### Crystals of space group C2/m: bulk modulus, band gap and minimum optical phonon frequency

The table lists the bulk modulus, band gap and minimum optical phonon frequency of 6 crystals of space group C2/m, calculated with PBE in Quantum ESPRESSO.

```json
[
  {"crystal": "Ta2S5", "bulk modulus (GPa)": 28.1, "band gap (eV)": 0.000, "min. optical phonon at Γ (cm⁻¹)": -79.5},
  {"crystal": "Y2ScInN4", "bulk modulus (GPa)": 165.3, "band gap (eV)": 0.971, "min. optical phonon at Γ (cm⁻¹)": 104.0},
  {"crystal": "YScIn2N4", "bulk modulus (GPa)": 164.4, "band gap (eV)": 1.688, "min. optical phonon at Γ (cm⁻¹)": 108.7},
  {"crystal": "Na2ZnGeO4", "bulk modulus (GPa)": 109.9, "band gap (eV)": 1.796, "min. optical phonon at Γ (cm⁻¹)": 146.2},
  {"crystal": "MgSiO3", "bulk modulus (GPa)": 158.2, "band gap (eV)": 4.430, "min. optical phonon at Γ (cm⁻¹)": 163.6},
  {"crystal": "Li2AlGaO4", "bulk modulus (GPa)": 132.2, "band gap (eV)": 4.538, "min. optical phonon at Γ (cm⁻¹)": 203.6}
]
```

Li2AlGaO4 has the highest minimum optical phonon frequency, 203.6 cm⁻¹, while Ta2S5 has the lowest, -79.5 cm⁻¹. The band gap and the minimum optical phonon frequency put the crystals in identical order. With PBE, calculated band gaps usually fall below measured values. Where the table gives a negative frequency, the mode is imaginary, and the structure in this form is therefore not stable.